## Table of band gap, ionisation energy and surface energy for films that contain oxygen

The table lists the band gap, ionisation energy and surface energy of 8 films that contain oxygen, calculated with PBEsol in Quantum ESPRESSO 7.5.

| crystal | crystal structure | film | band gap (eV) | ionisation energy (eV) | surface energy (J/m²) |
|---|---|---|---|---|---|
| Cs2NiO2(110) | I4/mmm | 6.2 Å | 1.145 | 3.53 | 0.144 |
| InAgGe2O6(11-20) | R-3 | 10.4 Å | 1.227 | 6.91 | 0.482 |
| ScGa2InO6(10-10) | P-3m1 | 8.6 Å | 1.873 | 6.38 | 1.034 |
| MgZn2O3(11-20) | P3m1 | 4.8 Å | 1.965 | 5.70 | 1.190 |
| Bi2O3(0001) | R-3c | 9.2 Å | 1.992 | 4.00 | 0.368 |
| HfSnO4(010) | Cmmm | 6.8 Å | 2.700 | 7.61 | 1.046 |
| ZrTiO4(001) | C2/m | 12.9 Å | 3.046 | 8.29 | 1.205 |
| ZrO2(001) | I4_1/amd | 5.3 Å | 3.565 | 5.94 | 1.218 |

As a rule, though not always, a higher surface energy comes with a larger band gap. ScGa2InO6(10-10) and Bi2O3(0001) run against this trend. The surface energy of ScGa2InO6(10-10) is higher (1.034 J/m² versus 0.368 J/m²), while its band gap is smaller (1.873 eV versus 1.992 eV). MgZn2O3(11-20) and ZrTiO4(001) have almost the same surface energy (1.190 J/m² and 1.205 J/m²) but clearly different values of band gap (1.965 eV and 3.046 eV).